For 10 crystals of four elements I computed the volume per atom and minimum optical phonon frequency with PBEsol in VASP. The table gives the results.

\begin{tabular}{lrr}
\hline
crystal & volume per atom (Å³) & min. optical phonon at Γ (cm⁻¹) \\
\hline
TiMoCN (P4/mmm) & 9.8 & 188.6 \\
HfSi3Ge2N8 (C2) & 10.9 & 106.8 \\
GaIn2SbP2 (Imm2) & 26.2 & 59.1 \\
Cs2NaAlCl6 (Fm-3m) & 26.6 & 51.8 \\
CaMg2CdS4 (Cm) & 24.9 & 50.0 \\
Sr2ZrHfO6 (P4/mmm) & 13.9 & -63.0 \\
LaYAl2Se6 (R32) & 22.8 & -95.2 \\
SrCaHf2O6 (P4/mmm) & 13.6 & -138.7 \\
KLiTa2O6 (R32) & 12.0 & -155.3 \\
Sr2AgIO6 (Fm-3m) & 14.1 & -180.3 \\
\hline
\end{tabular}

Of all entries, Cs2NaAlCl6 shows the largest volume per atom, at 26.6 Å³, while the smallest volume per atom belongs to TiMoCN, at 9.8 Å³. I find no clear link between the volume per atom and the minimum optical phonon frequency in this set. For the 4 crystals that contain oxygen, the volume per atom averages 13.4 Å³, while the others average 20.2 Å³. The phonon frequencies below include negative values where the frequency is imaginary. For those structures, this form is not stable.